The table below collects the calculated mean nearest-neighbour distance, formation energy and density of states near the Fermi level of 18 crystals that contain iridium, obtained with r2SCAN+rVV10 in the unnamed code.

```
crystal,mean nearest-neighbour distance (Å),formation energy (eV/atom),DOS within 0.2 eV of the Fermi level (states/eV per atom)
NiIrSn4 (P4/mmm),2.698,-0.25,0.28
LaIr3Pb2 (P6/mmm),2.824,-0.05,0.50
LaIr3Ge2 (P6/mmm),2.629,-0.72,0.30
TiIrSi (P-62m),2.485,-1.04,0.57
Al3NiIrRu (P4mm),2.528,-0.84,0.25
Mn3Cr3Ir2 (P-6m2),2.477,0.20,1.20
NiIrSi2 (Pmn2_1),2.344,-0.64,0.15
Ir4SiGe3 (Cm),2.432,-0.32,0.26
Al4CoIr2 (R-3m),2.497,-0.76,0.51
NiIrGe (P4/nmm),2.387,-0.15,0.88
ThIr2 (cubic Laves),2.859,-0.86,0.90
Al2CuIr (Heusler),2.580,-0.62,0.34
LaIr3Si2 (P6/mmm),2.577,-1.00,0.29
ThIrPb (P-62m),2.940,-0.74,0.23
V7Ir (I4/mmm),2.548,-0.31,0.87
Ni3IrSi4 (R3),2.357,-0.45,0.24
PtIr3Si3Ge (Pm),2.401,-0.67,0.22
Al2PtIr (Heusler),2.621,-0.91,0.57
```

Of the crystals listed, ThIrPb has the largest mean nearest-neighbour distance, 2.940 Å, and NiIrSi2 the smallest, 2.344 Å. Across these crystals, the density of states near the Fermi level does not follow the mean nearest-neighbour distance in any evident way.